For 8 crystals of space group P3m1, the table gives formation energy and c-axis product of resistivity and mean free path as calculated with PBEsol in the unnamed code.

```json
[
  {"crystal": "InAuPdGe", "formation energy (eV/atom)": -0.2580, "c-axis product of resistivity and mean free path (×10⁻¹⁶ Ω m²)": 13.175},
  {"crystal": "TiNbB", "formation energy (eV/atom)": -0.2497, "c-axis product of resistivity and mean free path (×10⁻¹⁶ Ω m²)": 24.507},
  {"crystal": "InAgAuPd", "formation energy (eV/atom)": -0.0779, "c-axis product of resistivity and mean free path (×10⁻¹⁶ Ω m²)": 13.016},
  {"crystal": "InCuAuPd", "formation energy (eV/atom)": -0.0282, "c-axis product of resistivity and mean free path (×10⁻¹⁶ Ω m²)": 11.937},
  {"crystal": "NbSi2C3", "formation energy (eV/atom)": 0.0254, "c-axis product of resistivity and mean free path (×10⁻¹⁶ Ω m²)": 16.421},
  {"crystal": "Ag2AuSn", "formation energy (eV/atom)": 0.0517, "c-axis product of resistivity and mean free path (×10⁻¹⁶ Ω m²)": 11.880},
  {"crystal": "NiCuRu2", "formation energy (eV/atom)": 0.1272, "c-axis product of resistivity and mean free path (×10⁻¹⁶ Ω m²)": 8.328},
  {"crystal": "CuAgSn2", "formation energy (eV/atom)": 0.1550, "c-axis product of resistivity and mean free path (×10⁻¹⁶ Ω m²)": 8.034}
]
```

Crystals with a larger c-axis product of resistivity and mean free path mostly have a lower formation energy. One exception is NbSi2C3. Its c-axis product of resistivity and mean free path is larger than that of InAgAuPd, 16.421 ×10⁻¹⁶ Ω m² against 13.016 ×10⁻¹⁶ Ω m², but its formation energy is higher, 0.0254 eV/atom against -0.0779 eV/atom.